For 11 point defects in crystals that contain aluminium we calculated the substitution energy and density of states near the Fermi level with r2SCAN, using GPAW 26.7.0, and collected the results in the table below.

| crystal | crystal structure | defect | substitution energy (eV) | DOS within 0.4 eV of the Fermi level (states/eV per atom) |
|---|---|---|---|---|
| Zr6AlSn | Pm-3 | Ge-doped, cell of 32 atoms | -0.431 | 1.16 |
| TiAl | WC type | Pb-doped, cell of 36 atoms | 0.753 | 0.98 |
| AlRu | CsCl type | Bi-doped, cell of 32 atoms | 2.884 | 0.69 |
| Nb2AlC | P6_3/mmc | Ga-doped, cell of 32 atoms | 0.005 | 0.34 |
| TiAl6Mo | P4/mmm | Hg-doped, cell of 32 atoms | 1.349 | 0.31 |
| Al3Cu2 | I4/mmm | Si-doped, cell of 25 atoms | 0.548 | 0.31 |
| Al5Co2 | P6_3/mmc | Pb-doped, cell of 28 atoms | 3.620 | 0.29 |
| BaAl4 | I4/mmm | Si-doped, cell of 25 atoms | 0.026 | 0.28 |
| LaAl6 | P4/nbm | Ba-doped, cell of 28 atoms | 1.521 | 0.27 |
| MnAl12 | Im-3 | Re-doped, cell of 52 atoms | -0.900 | 0.27 |
| AlIn3PN3 | P3m1 | Pb-doped, cell of 32 atoms | 2.297 | 0.13 |

In this table the density of states near the Fermi level and the substitution energy show no clear relation. Of the crystals listed, Pb-doped Al5Co2 has the highest substitution energy (3.620 eV) and Re-doped MnAl12 the lowest (-0.900 eV). The defects are neutral. Their energies are given for atoms exchanged with the pure elements.